Computed mean nearest-neighbour distance, shear modulus and longitudinal speed of sound of crystals that contain zinc

For 18 crystals that contain zinc, we calculated the mean nearest-neighbour distance, shear modulus and longitudinal speed of sound with PBEsol, using VASP. The results are given below.

| crystal | structure | mean nearest-neighbour distance (Å) | shear modulus (GPa) | longitudinal speed of sound (km/s) |
|---|---|---|---|---|
| Mg4ZnO5 | Immm | 2.103 | 112.30 | 8.590 |
| HfZn4SnO8 | F-43m | 2.010 | 48.20 | 5.763 |
| MgZn2Se3 | P-3m1 | 2.653 | 40.49 | 4.767 |
| Li4Mg3ZnAs4 | P-43m | 2.619 | 38.39 | 5.471 |
| Y3Zn2Pd | P4/mmm | 3.012 | 37.62 | 4.404 |
| ZnCuP | half-Heusler | 2.423 | 36.66 | 5.128 |
| ZnGa2S4 | I-4 | 2.290 | 30.56 | 4.792 |
| MgZn3S4 | P-43m | 2.341 | 27.78 | 5.496 |
| MgZn3Se2S2 | Cmm2 | 2.380 | 26.16 | 4.878 |
| ZnCuS2 | P-4m2 | 2.257 | 24.14 | 5.153 |
| ZnTe | wurtzite | 2.627 | 23.72 | 3.782 |
| NaZnP | half-Heusler | 2.621 | 19.78 | 4.779 |
| ZnCdTe2 | R3m | 2.677 | 17.82 | 3.441 |
| HgZnTe2 | P3m1 | 2.685 | 17.20 | 3.119 |
| MgZnCd2Se4 | Pm | 2.523 | 16.98 | 3.899 |
| MgZnHg2Se4 | Pmm2 | 2.561 | 16.63 | 3.458 |
| MgZnPI | P3m1 | 2.441 | 11.25 | 3.519 |
| Na2Zn | I4/mcm | 2.936 | 9.98 | 3.608 |

The mean nearest-neighbour distance spans from 2.010 Å for HfZn4SnO8 to 3.012 Å for Y3Zn2Pd. A larger mean nearest-neighbour distance is, in most cases, accompanied by a lower longitudinal speed of sound. Compared with MgZnPI, MgZn2Se3 has a larger mean nearest-neighbour distance (2.653 Å against 2.441 Å) but a higher longitudinal speed of sound (4.767 km/s against 3.519 km/s), contrary to the trend.